# Calculated density of states near the Fermi level and Fermi velocity of crystals of two elements

The table below lists the density of states near the Fermi level and Fermi velocity of 10 crystals of two elements, calculated with WC in FLEUR. These values refer to structures relaxed beforehand with r2SCAN.

| crystal | DOS within 0.2 eV of the Fermi level (states/eV per atom) | mean Fermi velocity (×10⁵ m/s) |
|---|---|---|
| LiAl (Fd-3m) | 0.176 | 5.5 |
| SnAs (rock salt) | 0.343 | 14.1 |
| FePt (CsCl type) | 1.377 | 3.1 |
| TaC (P6_3/mmc) | 0.423 | 6.3 |
| ScH2 (fluorite) | 0.242 | 5.5 |
| AlRu3 (Immm) | 0.923 | 3.2 |
| MnAl2 (P4/mmm) | 0.541 | 3.9 |
| ThPb (I4_1/amd) | 1.066 | 3.7 |
| Hg2Pd (P4/mmm) | 0.410 | 7.3 |
| AuSn (P4/mmm) | 0.440 | 11.8 |

As a rule, though not without exceptions, a higher Fermi velocity goes together with a lower density of states near the Fermi level in this table. Compare AuSn with LiAl. The Fermi velocity is 11.8 ×10⁵ m/s for AuSn and 5.5 ×10⁵ m/s for LiAl, so it is higher for AuSn, yet the density of states near the Fermi level of AuSn, 0.440 states/eV per atom, is higher than the 0.176 states/eV per atom of LiAl. Of the crystals listed, FePt has the highest density of states near the Fermi level, at 1.377 states/eV per atom, while LiAl has the lowest, at 0.176 states/eV per atom.